Below are the density of states near the Fermi level, volume per atom and density of 13 crystals that contain silicon. The calculations used PBE as implemented in Quantum ESPRESSO 7.5.

```
crystal	structure	DOS within 0.2 eV of the Fermi level (states/eV per atom)	volume per atom (Å³)	density (g/cm³)
ZrTiSi2	P-6m2	0.226	17.97	4.512
Ti3WSi4	Pmm2	0.507	14.91	6.120
CoPtSi4	P4/mmm	0.216	14.45	7.019
SrHg2Si2	Imm2	0.306	23.85	7.588
CoNi2Si6	I4/mmm	0.164	13.11	4.853
Zr2Si3Ge	C2	0.343	17.06	5.504
CoNiRuSi6	Imm2	0.376	13.72	5.206
NiPt3Si3Ge	Pm	0.294	14.99	11.090
TaNiSi2	Pmn2_1	0.522	13.42	9.148
CoNiIrSi6	I4mm	0.277	13.91	6.346
TaWSiC	R3m	0.727	13.66	12.307
YPd2Si2	I4/mmm	0.496	17.22	6.903
TaIrSi2	Pmn2_1	0.395	14.50	12.296
```

The volume per atom is largest for SrHg2Si2, at 23.85 Å³, and smallest for CoNi2Si6, at 13.11 Å³. Sorting the rows by volume per atom leaves the density of states near the Fermi level without any recognisable pattern. Averaged over the 5 crystals that contain nickel, the volume per atom is 13.83 Å³. For the rest it is 16.70 Å³.